Below we give the band gaps for 16 crystals that contain tin, as calculated with PBEsol in Quantum ESPRESSO. A preceding relaxation with PBE provides the crystal structures used here. We derive the mean atomic mass from each formula, independently of the calculations.

| crystal | structure | mean atomic mass (u) | band gap (eV) |
|---|---|---|---|
| Au6GeSn | Pmm2 | 171.6 | 0.0 |
| SiSn2Pb7 | R3m | 171.6 | 0.0 |
| Ag3Au3Sn2 | R3m | 144.0 | 0.0 |
| Ag2AuSn | Pmm2 | 132.9 | 0.0 |
| ZnSnTeSe | R3m | 97.7 | 0.2 |
| SnPbF4 | P2_1 | 67.0 | 3.2 |
| HfTiSnN3 | P3m1 | 64.5 | 0.0 |
| SnGeSiC | Pmm2 | 57.9 | 0.0 |
| WSnO5 | Pmm2 | 54.6 | 0.7 |
| SrSnO3 | cubic perovskite | 50.9 | 0.9 |
| Li4Mg2SnPb | R-3m | 50.3 | 0.0 |
| SnO2 | Fd-3m | 50.2 | 1.3 |
| Ge5SnN8 | F-43m | 42.4 | 1.4 |
| KAgSnF6 | F-43m | 42.2 | 1.6 |
| SiGe2SnO8 | P3 | 35.0 | 2.9 |
| ZrSi2SnO8 | P1 | 32.8 | 3.3 |

We split the table into the 5 crystals that contain oxygen and the others. Their mean band gap is 1.8 eV and 0.6 eV, respectively. A higher mean atomic mass mostly goes with a smaller band gap in this set. Compared with Li4Mg2SnPb, SnPbF4 has a higher mean atomic mass (67.0 u against 50.3 u), yet a larger band gap (3.2 eV against 0.0 eV), contrary to the trend.